For 8 crystals of space group Cmmm that contain tin, I calculated the band gap, density and volume per atom with PBE in the unnamed code, and the results are in the table below. As for the mean atomic mass, that is taken from the formula rather than calculated.

```
crystal       mean atomic mass (u)  band gap (eV)  density (g/cm³)  volume per atom (Å³)
Ni3Cu2AgSn2                     81          0.000            9.295                  14.5
MgIn2Sn                         93          0.000            5.988                  25.8
Ba3Nb2SnO9                      57          0.000            6.701                  14.2
Ba3Ru2SnO9                      58          0.000            7.101                  13.7
Ti2Sn3O10                       41          1.651            5.735                  11.8
TiSi2SnO8                       29          1.803            4.968                   9.8
Si2SnCO8                        26          1.945            4.678                   9.3
BaSr2Zr2SnO9                    51          3.688            5.785                  14.5
```

Broadly speaking, a crystal with a higher mean atomic mass has a smaller band gap, but the pattern is not strict. Compare BaSr2Zr2SnO9 with TiSi2SnO8. The mean atomic mass of BaSr2Zr2SnO9 is higher (51 u against 29 u), and still its band gap of 3.688 eV is larger than that of TiSi2SnO8, which is 1.803 eV.